# Computed formation energy, lattice parameter a and density across crystals of space group P-4m2 that contain selenium

For 8 crystals of space group P-4m2 that contain selenium, the table gives the formation energy, lattice parameter a and density. These are calculated values, obtained with SevenNet-l3i5 in SevenNet.

\begin{tabular}{lrrr}
\hline
crystal & formation energy (eV/atom) & a (Å) & density (g/cm³) \\
\hline
Sc3AgAs2Se2 & -0.88 & 4.33 & 3.978 \\
Bi2SeCl2O & -0.60 & 4.29 & 6.854 \\
ZrTiSe4 & -0.95 & 4.55 & 5.397 \\
InCuSe2 & -0.44 & 4.18 & 5.488 \\
LiInSe2 & -0.88 & 4.21 & 4.287 \\
Zr3HfSe8 & -1.09 & 4.65 & 6.176 \\
ZrSnSe4 & -0.63 & 4.64 & 5.698 \\
ZrTi3Se8 & -1.00 & 5.20 & 5.041 \\
\hline
\end{tabular}

Looking down the table, you will see that a lower formation energy mostly comes with a larger lattice parameter a, although not in every case. The trend does not hold for ZrSnSe4 compared with Sc3AgAs2Se2. Although ZrSnSe4 has the larger lattice parameter a, 4.64 Å against 4.33 Å, its formation energy of -0.63 eV/atom is higher than the -0.88 eV/atom of Sc3AgAs2Se2. If you separate out the 4 crystals that contain zirconium, their mean lattice parameter a comes to 4.76 Å. The remaining crystals have a mean of 4.25 Å.